The following table gives the elastic constant C13, minimum direct gap and volume per atom of 9 crystals that contain tungsten. Every value in it was calculated with GFN1-xTB in tblite 0.8.0.

| crystal | structure | C13 (GPa) | minimum direct gap (eV) | volume per atom (Å³) |
|---|---|---|---|---|
| WMoSe4 | P-6m2 | 9.85 | 1.3 | 19.350 |
| WSe2 | P6_3/mmc | 11.90 | 2.0 | 18.849 |
| WSeS | P6_3mc | 12.09 | 2.1 | 17.764 |
| W2Mo2SeS7 | P3m1 | 12.93 | 1.3 | 17.495 |
| HfW3Se4S4 | P-6m2 | 14.02 | 0.6 | 18.870 |
| WS2 | P6_3/mmc | 15.20 | 2.2 | 17.078 |
| HfW3S8 | P-6m2 | 15.25 | 0.5 | 18.086 |
| WS2 | R3m | 15.34 | 2.2 | 16.943 |
| W2Mo2TeS7 | P3m1 | 16.37 | 0.7 | 17.397 |

The elastic constant C13 ranges from 9.85 GPa for WMoSe4 up to 16.37 GPa for W2Mo2TeS7. If I compare two crystals from the table, the one with the higher elastic constant C13 more often than not has the smaller volume per atom. I would point to HfW3Se4S4 and WSeS as a case that goes against this. Although HfW3Se4S4 has the higher elastic constant C13 (14.02 GPa, compared with 12.09 GPa), its volume per atom (18.870 Å³) is larger than that of WSeS (17.764 Å³). If I average the elastic constant C13 over the 5 crystals that contain selenium, I get 12.16 GPa. For the rest the mean is 15.54 GPa.

I should add that calculations of this kind cannot show whether every crystal here can be made. Some exist only on paper.